**Crystals of four elements and their volume per atom, maximum zone-centre phonon frequency without LO shift and minimum optical phonon frequency**

Here we look at 14 crystals of four elements. For each one, MACE-MPA-0 calculations in MACE 0.3.16 gave the volume per atom, maximum zone-centre phonon frequency without LO shift and minimum optical phonon frequency shown in the table.

| crystal | structure | volume per atom (Å³) | max. phonon at Γ, no LO shift (cm⁻¹) | min. optical phonon at Γ (cm⁻¹) |
|---|---|---|---|---|
| La2CdSiO6 | P4/mmm | 12.8 | 998.15 | −391 |
| TiCdTeO2 | P4/mmm | 18.0 | 353.99 | −337 |
| Mg2HfSnO6 | P4/mmm | 13.2 | 849.49 | −215 |
| Zn2Fe6SeC | P4/mmm | 13.5 | 938.43 | −204 |
| ZrCd2SnO6 | P4/mmm | 13.7 | 758.11 | −181 |
| RbAgIBr | R3m | 35.8 | 98.56 | 19 |
| RbGaSeO | Pmm2 | 24.0 | 428.90 | 44 |
| AgAuPd2Sb2 | P3m1 | 19.2 | 121.86 | 45 |
| ZrHfSn2O8 | Pmmm | 12.8 | 740.30 | 61 |
| Hf4ZnAl6Ag | C2/m | 17.4 | 416.30 | 75 |
| Y2TaSbO8 | Cm | 13.5 | 838.98 | 84 |
| Zr2Fe2AsI | R3m | 17.2 | 245.87 | 95 |
| ZrNi3Si3Ge | Pm | 14.3 | 394.98 | 99 |
| Mg2HfTiO6 | P4mm | 14.1 | 853.67 | 105 |

Compare the maximum zone-centre phonon frequency without LO shift and volume per atom columns: a higher maximum zone-centre phonon frequency without LO shift tends to go with a smaller volume per atom. Zr2Fe2AsI and RbGaSeO break the rule: RbGaSeO has a higher maximum zone-centre phonon frequency without LO shift (428.90 cm⁻¹ against 245.87 cm⁻¹) and still a larger volume per atom (24.0 Å³ against 17.2 Å³). The same happens with Mg2HfTiO6 and ZrHfSn2O8: the maximum zone-centre phonon frequency without LO shift of Mg2HfTiO6 is higher (853.67 cm⁻¹ against 740.30 cm⁻¹), but its volume per atom of 14.1 Å³ is larger than the 12.8 Å³ of ZrHfSn2O8. The 3 crystals that contain silver have a mean volume per atom of 24.1 Å³, the others one of 15.2 Å³. The table lists imaginary frequencies as negative numbers. If one appears, the structure is not stable in this form.